Listed below are 7 crystals that contain manganese together with their effective electron mass and maximum atomic spin moment, as calculated in CP2K at the LDA level. We take the structures as relaxed with PBEsol, a separate method from the one behind the tabulated values. We include the mean atomic mass for comparison, but it is derived from the formula rather than from the calculations.

| crystal | electron mass (mₑ) | mean atomic mass (u) | max. spin moment of an atom (μB) |
|---|---|---|---|
| K2MnS2 (Ibam) | 3.7 | 39.5 | 4.5 |
| Na2MnF4 (I4/mmm) | 0.6 | 25.3 | 4.8 |
| Cs2MnF4 (I4/mmm) | 0.6 | 56.7 | 4.8 |
| K2MnF4 (I4/mmm) | 0.5 | 29.9 | 4.8 |
| Rb2MnF4 (I4/mmm) | 0.5 | 43.1 | 4.8 |
| MnCdS2 (Cm) | 0.2 | 57.9 | 4.5 |
| MnCd2Te3 (Cm) | 0.1 | 110.4 | 4.6 |

Of the crystals listed, K2MnS2 has the largest effective electron mass (3.7 mₑ) and MnCd2Te3 the smallest (0.1 mₑ). The effective electron mass and the mean atomic mass tend to move in opposite directions: a larger effective electron mass mostly goes with a lower mean atomic mass. The trend does not hold for Cs2MnF4 and K2MnF4. Although the effective electron mass of Cs2MnF4 is larger (0.6 mₑ against 0.5 mₑ), its mean atomic mass of 56.7 u is higher than the 29.9 u of K2MnF4.